The formation energy, density and mean nearest-neighbour distance of 11 crystals that contain ruthenium were calculated with SevenNet-0 in SevenNet 0.13.0, and the results are collected in the following table.

| crystal | structure | formation energy (eV/atom) | density (g/cm³) | mean nearest-neighbour distance (Å) |
|---|---|---|---|---|
| SrCaRuSnO6 | P4mm | −1.9430 | 5.51 | 2.107 |
| Sr2NbRuO6 | P4/mmm | −2.3559 | 5.84 | 2.152 |
| Al2Ru | CdI2 type | −0.4558 | 5.94 | 2.605 |
| Ba2TiRuO6 | Fm-3m | −2.4632 | 6.52 | 2.180 |
| Al4NiAgRu2 | R-3m | −0.5290 | 7.16 | 2.511 |
| Ti2CuRu | P4/mmm | −0.4272 | 7.36 | 2.672 |
| Ru4Si3Ge | R3 | −0.5877 | 8.54 | 2.402 |
| NiPtRu2 | P3m1 | 0.0714 | 14.04 | 2.592 |
| TaRu | R-3m | −0.1348 | 14.15 | 2.745 |
| IrRu | P-3m1 | 0.0567 | 17.11 | 2.705 |
| IrRu | C2/m | −0.0391 | 17.12 | 2.680 |

If we order the crystals by density, the mean nearest-neighbour distance mostly increases along the list, so a higher density tends to come with a larger mean nearest-neighbour distance. A case that runs against it is Ru4Si3Ge, whose density of 8.54 g/cm³ exceeds the 5.94 g/cm³ of Al2Ru, while its mean nearest-neighbour distance of 2.402 Å is smaller than the value for Al2Ru, 2.605 Å. The crystals Sr2NbRuO6 and Al2Ru have nearly the same density, 5.84 g/cm³ and 5.94 g/cm³, yet their mean nearest-neighbour distance differs clearly: 2.152 Å against 2.605 Å. Averaging the density over the 3 crystals that contain oxygen gives 5.96 g/cm³, compared with 11.43 g/cm³ for the rest. Of all the crystals in the table, IrRu (C2/m) has the highest density, 17.12 g/cm³, and SrCaRuSnO6 the lowest, 5.51 g/cm³.